This screening covered 7 crystals of space group P3m1. Their volume per atom, density and minimum direct gap were computed with r2SCAN in VASP 6.6.1 and are collected in the table. Unlike the other columns, the mean atomic mass comes from the formula alone, not from the calculations.

\begin{tabular}{lrrrr}
\hline
crystal & volume per atom (Å³) & density (g/cm³) & minimum direct gap (eV) & mean atomic mass (u) \\
\hline
Si5GeC6 & 10.586 & 3.73 & 3.54 & 23.8 \\
ZnS & 19.541 & 4.14 & 2.73 & 48.7 \\
Mg3Zn3Te5Se & 30.038 & 4.54 & 1.45 & 82.2 \\
Li3LaBiP & 21.215 & 5.21 & 1.21 & 66.6 \\
Zn5SnTe6 & 30.823 & 5.44 & 1.11 & 100.9 \\
Zn3Cd3Te5Se & 30.846 & 5.61 & 0.75 & 104.2 \\
Hg2PbTe2S & 35.205 & 7.04 & 0.28 & 149.3 \\
\hline
\end{tabular}

At the two ends of the minimum direct gap range stand Si5GeC6, at the top with 3.54 eV, and Hg2PbTe2S, at the bottom with 0.28 eV. The minimum direct gap and the density put the crystals in opposite order, with no exception.